Calculated defect formation energy and density of states near the Fermi level for point defects in crystals that contain silicon

I ran PBEsol calculations in GPAW on 14 point defects in crystals that contain silicon, and the table below collects their defect formation energy and density of states near the Fermi level.

| crystal | crystal structure | defect | defect formation energy (eV) | DOS within 0.4 eV of the Fermi level (states/eV per atom) |
|---|---|---|---|---|
| WMoSi2Ge2 | C2/m | Mo vacancy, cell of 35 atoms | 3.2 | 0.2 |
| Si5GeC2 | Amm2 | H interstitial, cell of 33 atoms | 0.8 | 0.2 |
| Si5Ge2SnC4 | Cm | Sn-on-Si antisite (site 1 of 5), cell of 24 atoms | 0.6 | 0.2 |
| SiGe3Sn2 | P3m1 | Sn interstitial, cell of 25 atoms | 2.3 | 0.2 |
| Ti2SiGe | P-6m2 | Si vacancy, cell of 35 atoms | 2.7 | 0.7 |
| Ba2SiGe | Amm2 | Ba vacancy (next to 8 Ba, 4 Ge and 3 Si), cell of 27 atoms | 2.1 | 0.4 |
| Si3Sn2C | P3m1 | C-on-Si antisite (next to 1 C), cell of 24 atoms | 2.1 | 0.2 |
| ZrTi3Si8 | C222 | Si vacancy (site 1 of 3), cell of 23 atoms | 2.9 | 0.5 |
| WMoSi4 | C2/m | W-on-Mo antisite, cell of 36 atoms | 0.5 | 0.1 |
| Si3Ge2C | Imm2 | C vacancy, cell of 29 atoms | 0.5 | 0.2 |
| Si2GeSnC2 | P3m1 | Sn vacancy, cell of 23 atoms | 3.7 | 0.2 |
| HfCoNiSi2 | I-4m2 | Ni-on-Co antisite, cell of 25 atoms | -0.1 | 0.6 |
| TiTaSi4 | Amm2 | Ta-on-Si antisite (site 3 of 4), cell of 30 atoms | 1.4 | 0.4 |
| Si2GeC | Cm | Si vacancy (site 6 of 6), cell of 23 atoms | 1.5 | 0.2 |

For defect formation energy, the range runs from -0.1 eV for the Ni-on-Co antisite in HfCoNiSi2 up to 3.7 eV for the Sn vacancy in Si2GeSnC2. In this table, the density of states near the Fermi level and the defect formation energy show no clear relation.

I treat the defects as neutral, with energies for exchange of atoms with the pure elements.